Results for crystals that contain copper, density and mean nearest-neighbour distance

Below are 10 crystals that contain copper with their density and mean nearest-neighbour distance. The values were calculated with SevenNet-0, using SevenNet 0.13.0. For completeness: the mean atomic mass is derived from the formula alone.

\begin{tabular}{lrrrr}
\hline
crystal & structure & mean atomic mass (u) & density (g/cm³) & mean nearest-neighbour distance (Å) \\
\hline
CuPt & C2 & 129.3 & 15.3 & 2.6492 \\
AlCu2Ag2 & I4mm & 74.0 & 8.2 & 2.6160 \\
AlCu3 & P6\_3/mmc & 54.4 & 7.3 & 2.5878 \\
CuCl & rock salt & 49.5 & 4.9 & 2.5535 \\
Cu3Pt2 & P-3m1 & 116.2 & 12.4 & 2.4884 \\
Co4Ni5Cu3 & Pmm2 & 60.0 & 8.9 & 2.4858 \\
Cu2PF & P-4m2 & 44.3 & 5.5 & 2.1637 \\
CuSnO2 & I4mm & 53.6 & 5.7 & 2.0369 \\
NaCuO & I4/mmm & 34.2 & 3.7 & 2.0250 \\
Na2CuC2O6 & P2\_1/c & 20.9 & 2.8 & 1.5515 \\
\hline
\end{tabular}

The mean nearest-neighbour distance is largest for CuPt (2.6492 Å) and smallest for Na2CuC2O6 (1.5515 Å). There is a tendency for the mean atomic mass to be higher in crystals whose mean nearest-neighbour distance is larger. Not every pair follows the tendency. AlCu3 has a larger mean nearest-neighbour distance than Cu3Pt2 (2.5878 Å against 2.4884 Å), yet its mean atomic mass of 54.4 u is lower than the 116.2 u of Cu3Pt2.